## Point defects in crystals that contain carbon and their maximum shift of a host atom and defect formation energy

The table lists 15 point defects in crystals that contain carbon. For each one it gives the maximum shift of a host atom and defect formation energy. All values were calculated with MACE-MPA-0 in MACE 0.3.16.

| crystal | crystal structure | defect | max. shift of a host atom (Å) | defect formation energy (eV) |
|---|---|---|---|---|
| Ge2Sn5C3 | P3m1 | Sn vacancy (site 5 of 5), cell of 29 atoms | 2.6 | 0.0 |
| Al2CS | R3m | S-on-C antisite, cell of 28 atoms | 0.4 | −0.8 |
| Si2GeC | R3m | C-on-Ge antisite, cell of 28 atoms | 0.4 | 3.5 |
| TiSi2C3 | I-4m2 | C-on-Si antisite, cell of 54 atoms | 0.4 | 3.6 |
| Al4C3 | C2/m | Al vacancy (site 2 of 2), +1.2% biaxial strain in the (11-20) plane, cell of 27 atoms | 0.3 | 3.6 |
| TaC | I4/mmm | O interstitial, −2% biaxial strain in the (001) plane, cell of 33 atoms | 0.3 | 3.1 |
| Nb6CN2 | P-3m1 | C interstitial, cell of 37 atoms | 0.2 | −0.6 |
| TiSi4C5 | R3m | Si-on-Ti antisite, cell of 40 atoms | 0.1 | 0.1 |
| NbC | rock salt | C vacancy, cell of 53 atoms | 0.1 | −0.2 |
| Zr3CN2 | I4/mmm | N vacancy, cell of 29 atoms | 0.1 | 3.6 |
| ZrTa7C8 | I4/mmm | Ta vacancy (site 2 of 3), cell of 31 atoms | 0.1 | 4.2 |
| ScAlCO | P6_3mc | C vacancy, cell of 31 atoms | 0.1 | 2.2 |
| Nb2InC | P6_3/mmc | Nb-on-In antisite, cell of 32 atoms | 0.0 | 0.6 |
| Ti3Ta3Al2C4 | P-3m1 | Ti vacancy (3-fold site), cell of 47 atoms | 0.0 | 4.5 |
| TaNbCN | P3m1 | N-on-C antisite, cell of 36 atoms | 0.0 | −1.6 |

The defect formation energy spans from −1.6 eV for the N-on-C antisite in TaNbCN to 4.5 eV for the Ti vacancy in Ti3Ta3Al2C4. Knowing the maximum shift of a host atom of a crystal in this table does not help you guess its defect formation energy. Split the table into two groups. The 4 crystals that contain niobium have a mean defect formation energy of −0.5 eV. The rest have a mean of 2.5 eV. Defect energies here refer to the pure elements as the source and sink of atoms. The defects are neutral.